For 13 crystals of space group P4/mmm we collect here the elastic constant C44, basal-plane Drude plasma energy and density of states near the Fermi level, obtained from calculations with PBEsol in VASP.

```
crystal,C44 (GPa),basal-plane Drude plasma energy (eV),DOS within 0.2 eV of the Fermi level (states/eV per atom)
ZnPt,90.28,6.762,0.215
ZrHfCN,172.97,6.126,0.233
Al2Cu,55.11,7.530,0.294
ZrTaB2,100.75,6.324,0.315
TiNiSi4,122.97,3.965,0.353
NiAuSn4,5.59,6.658,0.403
InCuPb2,14.31,7.832,0.415
ZrTaAl2,114.01,5.285,0.558
Cu2AgIr,110.21,6.271,0.587
Cu2AgRh,106.87,5.867,0.607
NbVMo2,64.20,8.049,0.668
NbPtRu2,227.97,6.260,0.792
NiAgIr2,119.87,7.161,1.413
```

The elastic constant C44 is highest for NbPtRu2 (227.97 GPa) and lowest for NiAuSn4 (5.59 GPa). On the whole, the elastic constant C44 is lower in crystals whose basal-plane Drude plasma energy is higher, although not in every case. The tendency breaks down for NbVMo2 and NiAuSn4: NbVMo2 has the higher basal-plane Drude plasma energy of the two (8.049 eV against 6.658 eV), yet its elastic constant C44 (64.20 GPa) is higher than that of NiAuSn4 (5.59 GPa). It is instructive to look at Cu2AgIr and NbPtRu2. Their basal-plane Drude plasma energy hardly differs (6.271 eV, 6.260 eV), but the elastic constant C44 of Cu2AgIr is 110.21 GPa and that of NbPtRu2 is 227.97 GPa.